For 14 point defects in crystals that contain selenium the calculated maximum shift of a host atom and outward shift of the neighbours are given below. The calculations used PBEsol and were run in GPAW.

| crystal | crystal structure | defect | max. shift of a host atom (Å) | mean outward shift of neighbours (Å) |
|---|---|---|---|---|
| SnSe2 | – | Sn vacancy, sheet, cell of 35 atoms | 1.13 | -0.3 |
| Zn5Se2S3 | R3m | S vacancy (site 3 of 3), cell of 29 atoms | 0.68 | -0.2 |
| GeSb2Te3Se | – | Te vacancy (next to 3 Ge and 3 Sb), sheet, cell of 27 atoms | 0.34 | -0.1 |
| Zn4TeSeS2 | P3m1 | Zn-on-Te antisite (site 1 of 2), cell of 48 atoms | 0.33 | -0.2 |
| Zn2HgSeS2 | P3m1 | Zn-on-Hg antisite (next to 1 S and 3 Se), cell of 36 atoms | 0.29 | -0.2 |
| Zn2HgTe2Se | P3m1 | Zn-on-Hg antisite, cell of 24 atoms | 0.19 | -0.2 |
| SnPbSeS | R3m | Sn vacancy, cell of 27 atoms | 0.17 | 0.1 |
| ZnHgSe2 | P3m1 | Zn vacancy (site 3 of 3), cell of 35 atoms | 0.16 | -0.1 |
| Zn3Se2S | P3m1 | Zn vacancy (next to 1 S and 3 Se), cell of 23 atoms | 0.14 | -0.1 |
| Na3CaLuSe4 | P-43m | Na-on-Ca antisite, cell of 36 atoms | 0.13 | 0.0 |
| WSeS | – | W vacancy, sheet, cell of 35 atoms | 0.09 | 0.0 |
| Ga5CuSe8 | P-42m | Cu-on-Ga antisite (site 2 of 2), cell of 28 atoms | 0.08 | 0.0 |
| Sn3Se4S2 | – | Se-on-Sn antisite (next to 4 S and 2 Se), sheet, cell of 27 atoms | 0.04 | 0.0 |
| HfSiSe | P4/nmm | Si-on-Se antisite, −1% biaxial strain in the (001) plane, cell of 24 atoms | 0.04 | 0.0 |

Crystals with a larger maximum shift of a host atom tend to have a smaller outward shift of the neighbours, though not in every case. Compare the Te vacancy in GeSb2Te3Se and the Zn-on-Hg antisite in Zn2HgTe2Se: maximum shift of a host atom 0.34 Å and 0.19 Å, outward shift of the neighbours -0.1 Å and -0.2 Å. Here the crystal with the larger maximum shift of a host atom has the larger outward shift of the neighbours, against the trend.